Lithium-doped crystals compared by change in volume per atom and substitution energy

The table covers 11 lithium-doped crystals. Each row gives change in volume per atom and substitution energy as calculated with MACE-MPA-0, using MACE 0.3.16.

```
crystal      crystal structure                      defect  change in volume (%)  substitution energy (eV)
MgZn3O4                   P3m1  Li-doped, cell of 32 atoms                -0.609                       2.1
NbN                    WC type  Li-doped, cell of 36 atoms                -0.725                       1.2
Al4NiPt3                    R3  Li-doped, cell of 32 atoms                 0.808                       0.4
Zn2Al3GaO8                R-3m  Li-doped, cell of 28 atoms                 0.268                       0.3
Ti2Zn3Ge3                 C2/m  Li-doped, cell of 24 atoms                -0.096                       0.0
NaCdP                   P6_3mc  Li-doped, cell of 24 atoms                -0.819                      -0.4
Zn4BeTe2Se3               Imm2  Li-doped, cell of 30 atoms                 0.519                      -0.5
AlCoAg                    P3m1  Li-doped, cell of 27 atoms                 0.199                      -0.8
Zn2C                    rutile  Li-doped, cell of 24 atoms                -0.230                      -0.9
Mg3ZnS4                  P-6m2  Li-doped, cell of 32 atoms                 1.655                      -0.9
Ca2CuO3                   Immm  Li-doped, cell of 30 atoms                -0.565                      -1.7
```

The change in volume per atom tells you little about the substitution energy here. The two show no clear link in this table.